Listing of density and minimum optical phonon frequency for crystals of space group Pm

Runs with PBEsol in VASP 6.6.1 give the density and minimum optical phonon frequency of 7 crystals of space group Pm shown below.

| crystal | density (g/cm³) | min. optical phonon at Γ (cm⁻¹) |
|---|---|---|
| Be3CdO4 | 4.46 | 113.8 |
| Ga6Sb3AsP2 | 5.18 | 38.2 |
| Cd4SeS3 | 5.06 | 37.9 |
| GeSnSe2 | 5.85 | 51.5 |
| CrCuSO | 5.41 | 53.9 |
| Ag2H2SeO | 5.94 | 44.8 |
| Al3SbAs3P | 4.09 | 45.2 |

No clear trend links minimum optical phonon frequency to density in this table. The density ranges from 4.09 g/cm³ for Al3SbAs3P to 5.94 g/cm³ for Ag2H2SeO. Of the crystals listed, 3 contain selenium. Their mean density is 5.62 g/cm³, that of the others 4.79 g/cm³.